**The density of states near the Fermi level and formation energy of crystals that contain calcium from calculation**

For 12 crystals that contain calcium, the density of states near the Fermi level and formation energy were computed with GPAW using PBE. The values are collected in the table below.

```
crystal    structure  DOS within 0.2 eV of the Fermi level (states/eV per atom)  formation energy (eV/atom)
Ca2LiMg      Heusler                                                       1.10                     -0.0321
CaPd2As2      I4/mmm                                                       0.39                     -0.7207
Ca2Cd3Si        R-3m                                                       0.48                     -0.2478
CaSbI           Fmmm                                                       0.49                     -0.8752
CaAl2C2         P2/m                                                       0.27                      0.1622
Ca2Zn3Si        R-3m                                                       0.47                     -0.2727
CaC2            Cmcm                                                       0.19                     -0.0634
SrCaTa2O6     P4/mmm                                                       0.25                     -2.7894
Ca2ZnSn         Amm2                                                       0.60                     -0.4516
CaMg            R-3m                                                       1.03                      0.0564
CaMnSi        P4/nmm                                                       0.73                     -0.3623
CaAl2GeC        P3m1                                                       0.20                     -0.0953
```

Ordering the crystals by density of states near the Fermi level does not bring any clear order into their values of formation energy. The 3 crystals that contain carbon have a mean density of states near the Fermi level of 0.22 states/eV per atom, compared with 0.62 states/eV per atom for the rest.